The table below collects the band gaps for 11 crystals that contain germanium, computed with PBE+D3 in SIESTA. Before any of these calculations, the crystal structures had been relaxed with PBE, which is another method. As for the mean atomic mass, that's read straight off the formula rather than computed.

```json
[
  {"crystal": "Li8SiGeO8", "structure": "Amm2", "band gap (eV)": 4.4, "mean atomic mass (u)": 15.79},
  {"crystal": "Si5GeN8", "structure": "Pm", "band gap (eV)": 3.9, "mean atomic mass (u)": 23.22},
  {"crystal": "Si2GeN4", "structure": "Imma", "band gap (eV)": 1.7, "mean atomic mass (u)": 26.40},
  {"crystal": "Si2GeN4", "structure": "P2_1/m", "band gap (eV)": 3.5, "mean atomic mass (u)": 26.40},
  {"crystal": "SiGeO4", "structure": "C222_1", "band gap (eV)": 4.0, "mean atomic mass (u)": 27.45},
  {"crystal": "Si2Ge3SnN8", "structure": "Pm", "band gap (eV)": 2.0, "mean atomic mass (u)": 36.06},
  {"crystal": "Ge3N4", "structure": "P31c", "band gap (eV)": 1.9, "mean atomic mass (u)": 39.13},
  {"crystal": "Zn4SiGeSn2O12", "structure": "R3", "band gap (eV)": 1.5, "mean atomic mass (u)": 39.58},
  {"crystal": "GeSnO4", "structure": "I4_1md", "band gap (eV)": 0.6, "mean atomic mass (u)": 42.56},
  {"crystal": "ZnGeP2", "structure": "I-42d", "band gap (eV)": 1.2, "mean atomic mass (u)": 49.99},
  {"crystal": "Cs2GeSnI6", "structure": "P4/m", "band gap (eV)": 0.5, "mean atomic mass (u)": 121.86}
]
```

As a rough rule in this table, a higher mean atomic mass goes along with a smaller band gap, with some exceptions. Not every pair fits. With 36.06 u, Si2Ge3SnN8 has a higher mean atomic mass than Si2GeN4 (Imma) (26.40 u), and still its band gap of 2.0 eV is larger than that of Si2GeN4 (Imma), 1.7 eV.